Crystals that contain oxygen: longitudinal speed of sound and mean nearest-neighbour distance

Ran 10 crystals that contain oxygen in UPET with PET-OMAD-S. The table lists the resulting longitudinal speed of sound and mean nearest-neighbour distance.

| crystal | structure | longitudinal speed of sound (km/s) | mean nearest-neighbour distance (Å) |
|---|---|---|---|
| BaSrO2 | P-3m1 | 4.60 | 2.628 |
| KScO2 | R-3m | 7.22 | 2.277 |
| K2HgO2 | I4/mmm | 3.20 | 2.226 |
| HfSnO4 | I4_1md | 6.04 | 2.068 |
| MgCdGe2O6 | Pmn2_1 | 7.28 | 1.952 |
| ZrGeO4 | Cmmm | 7.88 | 1.939 |
| Al3Ga3WO12 | R3 | 7.52 | 1.891 |
| WMoO6 | P4/nmm | 6.67 | 1.816 |
| SiO2 | rutile | 11.43 | 1.766 |
| SnSiO4 | I4_1/amd | 7.69 | 1.712 |

Most crystals here follow one pattern. The larger the mean nearest-neighbour distance, the lower the longitudinal speed of sound. A few break it. One case that does not fit: KScO2 against HfSnO4. The mean nearest-neighbour distance of KScO2 is larger (2.277 Å against 2.068 Å). Its longitudinal speed of sound is higher (7.22 km/s against 6.04 km/s). For mean nearest-neighbour distance, BaSrO2 is at the top with 2.628 Å and SnSiO4 at the bottom with 1.712 Å.